**The minimum direct gap, electron affinity and mean nearest-neighbour distance of films that contain selenium**

The table below lists the minimum direct gap, electron affinity and mean nearest-neighbour distance of 10 films that contain selenium. I calculated all values with PBEsol in VASP.

```
crystal           crystal structure    film  minimum direct gap (eV)  electron affinity (eV)  mean nearest-neighbour distance (Å)
CdSe(10-10)                wurtzite  11.2 Å                    1.135                     4.6                               2.5905
Zn4SeS3(010)                     Cm   9.6 Å                    2.424                     3.6                               2.2956
Cd4HgSe4S(11-20)                R3m   6.4 Å                    1.303                     4.3                               2.5612
Sn2SeS(100)                  Pmn2_1   6.2 Å                    0.820                     4.3                               2.5576
BeSe(110)               zinc blende   9.1 Å                    2.823                     3.9                               2.1830
MgCdSe2(010)                 Pmn2_1   8.5 Å                    2.111                     4.1                               2.5636
Hg3Te2Se(100)                 I-4m2   6.8 Å                    0.575                     4.4                               2.7064
Mg4TeSeS2(11-20)               P3m1   8.4 Å                    2.454                     3.4                               2.4554
Bi2Se3(100)                    Pnma  17.5 Å                    0.997                     4.3                               2.7807
ZnHgTeSe(11-20)                P3m1  10.8 Å                    0.821                     4.5                               2.5115
```

On the whole, the minimum direct gap is smaller where the electron affinity is larger, though not in every case. The tendency does not hold for CdSe(10-10) and Sn2SeS(100). The electron affinity of CdSe(10-10) is 4.6 eV and that of Sn2SeS(100) is 4.3 eV, but the minimum direct gap of CdSe(10-10), 1.135 eV, is larger than the 0.820 eV of Sn2SeS(100). The electron affinity ranges from 3.4 eV for Mg4TeSeS2(11-20) to 4.6 eV for CdSe(10-10). The 4 crystals that contain sulfur have a mean electron affinity of 3.9 eV, the others one of 4.3 eV.